### Maximum atomic spin moment, mean nearest-neighbour distance and density of crystals with the half-Heusler structure

The table below lists the maximum atomic spin moment, mean nearest-neighbour distance and density of 13 crystals with the half-Heusler structure, calculated with PBE in VASP 6.6.1. The mean atomic mass is not a calculated result. It follows directly from the formula.

| crystal | mean atomic mass (u) | max. spin moment of an atom (μB) | mean nearest-neighbour distance (Å) | density (g/cm³) |
|---|---|---|---|---|
| TiBrCl | 54.41 | 1.636 | 2.802 | 4.00 |
| TiFeSn | 74.14 | 1.639 | 2.613 | 6.73 |
| MnCuSb | 80.08 | 3.959 | 2.636 | 7.07 |
| HfVSi | 85.84 | 2.335 | 2.667 | 7.32 |
| LiCeBi | 118.68 | 1.145 | 2.957 | 7.43 |
| MnNiSb | 78.46 | 3.687 | 2.559 | 7.58 |
| MnPdSb | 94.37 | 3.925 | 2.692 | 7.82 |
| TbNiSb | 113.13 | 5.782 | 2.766 | 8.65 |
| ErNiSb | 115.90 | 2.638 | 2.755 | 8.97 |
| CePdBi | 151.84 | 0.907 | 2.974 | 9.34 |
| DyPdBi | 159.30 | 4.636 | 2.934 | 10.21 |
| ErAuSn | 160.98 | 2.566 | 2.935 | 10.31 |
| GdPtBi | 187.10 | 6.800 | 2.940 | 11.91 |

- The largest mean nearest-neighbour distance in the table belongs to CePdBi (2.974 Å), the smallest to MnNiSb (2.559 Å).
- Compare the mean nearest-neighbour distance and mean atomic mass columns: a larger mean nearest-neighbour distance tends to go with a higher mean atomic mass.
- An exception is TiBrCl: its mean nearest-neighbour distance is larger than that of HfVSi (2.802 Å against 2.667 Å), yet its mean atomic mass is lower (54.41 u against 85.84 u).
- Take one more pair, LiCeBi and DyPdBi. The mean nearest-neighbour distance is 2.957 Å for LiCeBi and 2.934 Å for DyPdBi, so LiCeBi has the larger mean nearest-neighbour distance. Still, the mean atomic mass of LiCeBi (118.68 u) is lower than that of DyPdBi (159.30 u).